This memo covers 8 crystals of space group Ibam that contain oxygen. Their maximum atomic spin moment, band gap on the k-point mesh and formation energy were calculated with VASP 6.6.1 using PBE+U, and the results are tabulated below. Gaps under 0.1 eV are given as zero.

| crystal | max. spin moment of an atom (μB) | gap on the k-point mesh (eV) | formation energy (eV/atom) |
|---|---|---|---|
| GdCuO2 | 6.86 | 0.0 | -2.351 |
| Cs2FeCu3O4 | 4.06 | 0.0 | -0.996 |
| Cs2CrAg3O4 | 2.03 | 0.0 | -1.024 |
| Cs2MnO2 | 4.46 | 1.1 | -1.555 |
| Rb2Li3CoO4 | 2.93 | 1.5 | -1.791 |
| Cs2Li3MnO4 | 3.73 | 1.7 | -1.911 |
| Cs2Li3VO4 | 1.82 | 1.8 | -2.012 |
| Rb2Li3FeO4 | 4.12 | 2.8 | -1.875 |

At the top of the range for maximum atomic spin moment is GdCuO2, with 6.86 μB. At the bottom is Cs2Li3VO4, with 1.82 μB. No clear trend links band gap on the k-point mesh with maximum atomic spin moment across these crystals.